**Minimum direct gaps for a set of crystals that contain oxygen**

The minimum direct gaps listed here for 14 crystals that contain oxygen are calculated values. We obtained them with PBE0@PBE in GPAW 26.7.0. The structures used here are not relaxed with the same method. They were relaxed earlier with r2SCAN+D3(BJ). The column with the mean atomic mass was not calculated. It is simply worked out from the chemical formula.

| crystal | minimum direct gap (eV) | mean atomic mass (u) |
|---|---|---|
| Si2H2O3 (R-3) | 9.05 | 15.2 |
| MgH2O2 (P-3m1) | 7.29 | 11.7 |
| Ge2H2O3 (R-3) | 7.16 | 27.9 |
| H2SeO3 (P1) | 6.99 | 21.5 |
| Al2Ge4O11 (P-1) | 4.99 | 30.6 |
| BiClO (P4/nmm) | 4.82 | 86.8 |
| Ga2Ge4O11 (P-1) | 4.63 | 35.6 |
| TeH2O4 (P2_12_12_1) | 4.29 | 27.7 |
| MgSnO2 (P4mm) | 3.60 | 43.8 |
| Ge2CO2 (I-4m2) | 3.57 | 37.9 |
| ZnSn5O6 (P4mm) | 2.68 | 62.9 |
| MgSn5O6 (P4mm) | 2.65 | 59.5 |
| ZnSn2O3 (Cmm2) | 2.53 | 58.5 |
| MgSn5O6 (Cm) | 2.51 | 59.5 |

Si2H2O3 has the largest minimum direct gap in the table, at 9.05 eV. The smallest minimum direct gap belongs to MgSn5O6 (Cm), at 2.51 eV. As a rule, the minimum direct gap is smaller where the mean atomic mass is higher. This is a tendency, not a strict law. BiClO and Ge2CO2 are an example where the tendency fails: the mean atomic mass of BiClO is higher (86.8 u against 37.9 u), and still its minimum direct gap, 4.82 eV, is larger than the 3.57 eV found for Ge2CO2. The 5 crystals that contain hydrogen have a mean minimum direct gap of 6.96 eV. The others have a mean of 3.55 eV. The mean atomic mass is almost the same for Ge2H2O3 (27.9 u) and TeH2O4 (27.7 u), yet the minimum direct gap differs clearly, 7.16 eV against 4.29 eV.